Table of lattice parameter a, density and formation energy for crystals of space group R3 that contain oxygen

The table covers 16 crystals of space group R3 that contain oxygen. Their lattice parameter a, density and formation energy were obtained from calculations with SevenNet-0 in SevenNet 0.13.0. Mean atomic masses are taken from the chemical formula, not calculated.

```
crystal	a (Å)	density (g/cm³)	mean atomic mass (u)	formation energy (eV/atom)
LuYSc2O6	5.640	5.486	45	-3.53
LaY2ScO6	5.807	5.114	46	-3.50
LaLu2AlO6	5.560	7.661	61	-3.36
ScAl3O6	4.944	3.899	22	-3.14
SrYTiB2O7	5.185	2.846	30	-2.86
KLiTa2O6	5.611	6.553	50	-2.67
Na2Li2Ta3NbO12	5.404	6.269	44	-2.64
Y3ScIn4O12	5.643	5.806	48	-2.56
ScAlInBiO6	5.510	5.985	49	-2.22
LiNb2AgO6	5.463	5.388	40	-2.14
YGaIn2O6	5.510	6.291	48	-2.12
Al2GeSnO6	5.139	5.400	34	-2.07
AlGa2InO6	5.117	6.016	38	-2.05
MgZn2O3	5.706	4.551	34	-1.87
GaBi3O6	5.921	8.809	79	-1.34
CdCuSn2O6	5.472	6.709	51	-1.27
```

Of all entries, the density is highest for GaBi3O6, at 8.809 g/cm³, and lowest for SrYTiB2O7, at 2.846 g/cm³. Crystals with a higher mean atomic mass tend to have a higher density as well.

LaY2ScO6 has a higher mean atomic mass than AlGa2InO6, 46 u against 38 u, but a lower density, 5.114 g/cm³ against 6.016 g/cm³. This runs against the trend. For LaY2ScO6, the heavier atoms are more than offset by the larger volume per atom (14.860 Å³ against 10.413 Å³ for AlGa2InO6). As a result LaY2ScO6 has the lower density. The 3 crystals that contain gallium have a mean density of 7.039 g/cm³. For the others, the mean is 5.513 g/cm³.